# Table of mean nearest-neighbour distance and formation energy for crystals of space group Fm-3m

Below are the mean nearest-neighbour distance and formation energy of 12 crystals of space group Fm-3m. Each value was computed with r2SCAN in VASP 6.6.1.

| crystal | mean nearest-neighbour distance (Å) | formation energy (eV/atom) |
|---|---|---|
| Li3La | 3.255 | 0.19 |
| Cs3As | 3.837 | -0.39 |
| AlSn2BiO6 | 2.102 | -1.42 |
| Cs2PtCl6 | 2.632 | -1.51 |
| Cs2TeCl6 | 2.816 | -1.52 |
| Li8I7Cl | 2.909 | -1.55 |
| K3BiCl6 | 2.970 | -1.74 |
| BaGe2PbO6 | 2.102 | -1.94 |
| Ba3WO6 | 2.228 | -2.87 |
| Sr2HfFeO6 | 2.075 | -2.94 |
| Na3GaF6 | 2.099 | -2.95 |
| Sr2ZrSnO6 | 2.215 | -3.06 |

The formation energy ranges from -3.06 eV/atom for Sr2ZrSnO6 to 0.19 eV/atom for Li3La. There is a general tendency for the mean nearest-neighbour distance to be larger where the formation energy is higher. The tendency does not hold for AlSn2BiO6 and K3BiCl6. The formation energy of AlSn2BiO6, -1.42 eV/atom, is higher than that of K3BiCl6, -1.74 eV/atom, but its mean nearest-neighbour distance, 2.102 Å, is smaller than the 2.970 Å of K3BiCl6.